On the maximum shift of a host atom, defect formation energy and density of states near the Fermi level of point defects in crystals that contain silver

Here I collect 10 point defects in crystals that contain silver together with their maximum shift of a host atom, defect formation energy and density of states near the Fermi level. All values come from my own r2SCAN calculations in VASP 6.6.1.

| crystal | crystal structure | defect | max. shift of a host atom (Å) | defect formation energy (eV) | DOS within 0.4 eV of the Fermi level (states/eV per atom) |
|---|---|---|---|---|---|
| Ag6AuPd | P4/mmm | Au-on-Pd antisite, cell of 32 atoms | 0.021 | 0.1 | 0.24 |
| CaAg | Cmcm | Ag vacancy, cell of 23 atoms | 0.066 | 0.2 | 0.55 |
| Ta2Al5Ag | P4/mmm | Ta-on-Al antisite (next to 8 Al and 4 Ta), cell of 32 atoms | 0.075 | 0.2 | 0.47 |
| Cu3Ag | Cu3Au type | Ag-on-Cu antisite, cell of 32 atoms | 0.060 | 0.4 | 0.29 |
| MgCdAg2 | Heusler | Cd-on-Mg antisite, cell of 32 atoms | 0.017 | 0.4 | 0.27 |
| Ag5Pb2O6 | P-31m | Ag vacancy (6-fold site), cell of 25 atoms | 0.089 | 0.5 | 0.07 |
| ScAg | CsCl type | Ag vacancy, cell of 31 atoms | 0.058 | 0.9 | 0.86 |
| Li2InAg | F-43m | Li vacancy (next to 4 In and 4 Li), cell of 31 atoms | 0.157 | 1.0 | 0.33 |
| Ta2Cu3Ag | P3m1 | Ta-on-Ag antisite, cell of 24 atoms | 0.110 | 1.3 | 0.63 |
| Ag3Ir3W4Mo2 | Pm | Mo vacancy (next to 4 Ag, 4 Ir, 1 Mo and 3 W), cell of 23 atoms | 0.127 | 1.7 | 0.64 |

If I compare two crystals from the table, the one with the higher defect formation energy more often than not has the larger maximum shift of a host atom. Compare the Ag vacancy in ScAg and the Ta-on-Al antisite in Ta2Al5Ag. The defect formation energy is 0.9 eV for the Ag vacancy in ScAg and 0.2 eV for the Ta-on-Al antisite in Ta2Al5Ag, the maximum shift of a host atom 0.058 Å and 0.075 Å. Here the crystal with the higher defect formation energy has the smaller maximum shift of a host atom, contrary to the trend.

The defects are neutral, and their energies are for atoms exchanged with the pure elements.